### Crystals that contain titanium: net spin moments per atom

In this exercise we work with 8 crystals that contain titanium, whose net spin moments per atom were computed at the HSE06 level in VASP. The crystal structures used here had previously been relaxed with PBE+D3(BJ). Only the mean atomic mass was obtained without calculation, simply from the formula.

| crystal | structure | mean atomic mass (u) | net moment per atom (μB) |
|---|---|---|---|
| TiAl2PbO6 | P-3m1 | 40.50 | 0.032 |
| TiVSeS3 | P3m1 | 45.66 | 0.167 |
| Ti2VSe2S4 | P3m1 | 48.10 | 0.119 |
| TiIrBr6 | C2/c | 89.94 | 0.125 |
| TiIrBr6 | C2 | 89.94 | 0.125 |
| TiPTe3 | R-3 | 92.33 | 0.226 |
| TiNbI8 | C2 | 115.60 | 0.100 |
| TiPt2Te5Se | P3m1 | 128.33 | 0.057 |

At the top of the range stands TiPTe3, with a net spin moment per atom of 0.226 μB. At the bottom stands TiAl2PbO6, with 0.032 μB. Within this table, net spin moment per atom and mean atomic mass show no clear relation. Keep in mind that some of these crystals exist only on paper, and calculations like these do not tell us whether all of them can be made.